**A table of formation energy and maximum atomic spin moment for crystals of space group P4mm that contain oxygen**

We calculated the formation energy and maximum atomic spin moment of 14 crystals of space group P4mm that contain oxygen with PBEsol, using VASP 6.6.1, and collected the results in the table.

```
crystal        formation energy (eV/atom)  max. spin moment of an atom (μB)
CuPb2H4Br2O4                      −1.0460                             0.595
CuPb2H4BrClO4                     −1.0572                             0.597
CuPb2H4Cl2O4                      −1.0783                             0.603
CoNiSb2O6                         −1.0244                             0.666
CoNiBi2O6                         −1.0674                             0.724
WMoP2O10                          −2.1525                             0.958
ScCoO3                            −1.9703                             1.474
BaYCrCuO5                         −2.3676                             2.473
CrBiO3                            −1.5821                             2.711
MnCoBi2O6                         −1.2989                             3.177
FeCoBi2O6                         −1.1752                             3.345
ScFeO3                            −2.1186                             3.770
FeSbO3                            −1.2031                             3.868
EuZrCl2O2                         −2.8203                             6.489
```

Crystals with a higher formation energy mostly have a smaller maximum atomic spin moment. An exception is FeCoBi2O6: its formation energy is higher than that of WMoP2O10 (−1.1752 eV/atom against −2.1525 eV/atom), yet its maximum atomic spin moment is larger (3.345 μB against 0.958 μB). Mean formation energy: −1.0605 eV/atom for the 3 crystals that contain lead, −1.7073 eV/atom for all others.